# Calculated shortest interatomic distance, density and band gap of crystals of three elements

The table gives shortest interatomic distance, density and band gap for 15 crystals of three elements, calculated with PBEsol in the unnamed plane-wave code. Mean atomic mass is not a calculated result. It follows from the formula.

| crystal | structure | shortest distance (Å) | density (g/cm³) | mean atomic mass (u) | band gap (eV) |
|---|---|---|---|---|---|
| MgB2C2 | Pnnm | 1.572 | 2.5 | 14.0 | 1.20 |
| Ca3SiO | Imma | 2.336 | 2.7 | 32.9 | 0.00 |
| CsCaH3 | cubic perovskite | 2.270 | 3.1 | 35.2 | 2.88 |
| Al2CdS4 | I-4 | 2.261 | 3.2 | 42.1 | 2.82 |
| SrSnS3 | cubic perovskite | 2.488 | 4.1 | 60.5 | 0.00 |
| AgGaS2 | chalcopyrite | 2.289 | 4.8 | 60.4 | 0.93 |
| LiCoO2 | P6_3mc | 1.906 | 5.1 | 24.5 | 1.00 |
| FeHO2 | Pmn2_1 | 1.071 | 5.4 | 22.2 | 0.00 |
| Ge2Sb2Te5 | Cm | 2.745 | 6.3 | 114.1 | 0.00 |
| ZnSnN2 | Pna2_1 | 2.035 | 6.6 | 53.0 | 0.15 |
| AgNbO3 | cubic perovskite | 1.975 | 6.7 | 49.8 | 1.40 |
| BaSnO3 | cubic perovskite | 2.061 | 7.2 | 60.8 | 0.86 |
| SrHfO3 | cubic perovskite | 2.053 | 7.5 | 62.8 | 3.72 |
| Bi2SO2 | Pnnm | 2.278 | 9.2 | 96.4 | 0.77 |
| Hf2PbC | P6_3/mmc | 2.267 | 13.6 | 144.0 | 0.00 |

The tendency is for the density to be higher in crystals whose mean atomic mass is higher. Al2CdS4 goes against this. Its mean atomic mass is higher than that of FeHO2 (42.1 u against 22.2 u), yet its density is lower (3.2 g/cm³ against 5.4 g/cm³). Why is Al2CdS4 less dense than FeHO2 when its atoms are heavier? They take up more room, at 22.1 Å³ per atom against 6.8 Å³. Density is mean atomic mass over volume per atom, and here the volume wins.

Calculations with PBEsol usually give band gaps below the measured ones.